# Calculated outward shift of the neighbours and defect formation energy for aluminium vacancies

The table below lists the outward shift of the neighbours and defect formation energy of 12 aluminium vacancies, which I calculated with PET-MAD-S 1.6 in UPET 0.3.1.

```
crystal     crystal structure                                                                               defect  mean outward shift of neighbours (Å)  defect formation energy (eV)
Al5Cu4Ir                 P4/m                                           Al vacancy (8-fold site), cell of 29 atoms                                 -0.19                         0.637
BaAl4                  I4/mmm  Al vacancy (5-fold site), +1.5% biaxial strain in the (001) plane, cell of 24 atoms                                 -0.08                         1.272
Al6CoNiCu2               P3m1                                 Al vacancy (next to 3 Cu and 3 Ni), cell of 29 atoms                                 -0.02                         2.433
Ti3Al8W                  Amm2                            Al vacancy (next to 8 Al, 2 Ti and 2 W), cell of 35 atoms                                 -0.03                         1.546
AlGa2Sb3                 P3m1                                                         Al vacancy, cell of 23 atoms                                 -0.23                         2.559
Al3Pt2                  P-3m1                                           Al vacancy (6-fold site), cell of 44 atoms                                  0.01                         2.304
AlCu                     C2/m                                 Al vacancy (next to 3 Al and 8 Cu), cell of 29 atoms                                 -0.02                         1.423
Al7Si                  P4/mmm                                           Al vacancy (site 1 of 3), cell of 31 atoms                                 -0.06                         0.742
Al4SbPN2                   Pm                                           Al vacancy (site 1 of 4), cell of 31 atoms                                  0.28                         0.846
Ti2Al9W                P4/mmm                                           Al vacancy (site 4 of 4), cell of 23 atoms                                 -0.01                         1.341
AlMo6Si                  Pm-3                                                         Al vacancy, cell of 31 atoms                                 -0.03                         3.890
MgAl3                    Cmmm                                 Al vacancy (next to 8 Al and 4 Mg), cell of 31 atoms                                 -0.02                         0.774
```

Of all entries, the Al vacancy in AlMo6Si shows the highest defect formation energy (3.890 eV), while the Al vacancy in Al5Cu4Ir shows the lowest defect formation energy (0.637 eV). Knowing the outward shift of the neighbours of a crystal in this set tells me little about its defect formation energy.

The defect energies apply to neutral defects and to atoms exchanged with the pure elements.